For 9 films with (100) faces, the table lists minimum direct gap, ionisation energy and electron affinity. These are calculated values, obtained with PW91 in VASP. The crystal structures themselves come from an earlier relaxation with PBE.

```json
[
  {"crystal": "Ga2O3(100)", "crystal structure": "C2/m", "film": "18.2 Å", "minimum direct gap (eV)": 2.001, "ionisation energy (eV)": 7.10, "electron affinity (eV)": 5.1},
  {"crystal": "Si3GeC2(100)", "crystal structure": "C2", "film": "10.2 Å", "minimum direct gap (eV)": 0.213, "ionisation energy (eV)": 4.86, "electron affinity (eV)": 4.6},
  {"crystal": "BiSbSe3(100)", "crystal structure": "Pnma", "film": "17.4 Å", "minimum direct gap (eV)": 1.091, "ionisation energy (eV)": 5.38, "electron affinity (eV)": 4.4},
  {"crystal": "Pb5Te2Se3(100)", "crystal structure": "C2/m", "film": "19.4 Å", "minimum direct gap (eV)": 0.547, "ionisation energy (eV)": 4.72, "electron affinity (eV)": 4.2},
  {"crystal": "LaTi2TaO8(100)", "crystal structure": "I-4m2", "film": "10.6 Å", "minimum direct gap (eV)": 2.762, "ionisation energy (eV)": 6.78, "electron affinity (eV)": 4.1},
  {"crystal": "In3Cu5O4(100)", "crystal structure": "P2", "film": "4.5 Å", "minimum direct gap (eV)": 0.455, "ionisation energy (eV)": 4.32, "electron affinity (eV)": 3.9},
  {"crystal": "HfO2(100)", "crystal structure": "Pca2_1", "film": "5.3 Å", "minimum direct gap (eV)": 4.090, "ionisation energy (eV)": 7.31, "electron affinity (eV)": 3.2},
  {"crystal": "Sc5AlN6(100)", "crystal structure": "C2/m", "film": "6.7 Å", "minimum direct gap (eV)": 0.468, "ionisation energy (eV)": 3.31, "electron affinity (eV)": 2.8},
  {"crystal": "MgSiN2(100)", "crystal structure": "Pna2_1", "film": "8.0 Å", "minimum direct gap (eV)": 2.172, "ionisation energy (eV)": 4.82, "electron affinity (eV)": 2.7}
]
```

Broadly, the larger the minimum direct gap, the higher the ionisation energy, though the rule is not strict. Pb5Te2Se3(100) has a larger minimum direct gap than Si3GeC2(100) (0.547 eV against 0.213 eV), but its ionisation energy, 4.72 eV, is lower than that of Si3GeC2(100), 4.86 eV. There's a further case with MgSiN2(100) and BiSbSe3(100). Of the two, MgSiN2(100) has the larger minimum direct gap, 2.172 eV compared with 1.091 eV, but its ionisation energy of 4.82 eV is lower than the 5.38 eV of BiSbSe3(100).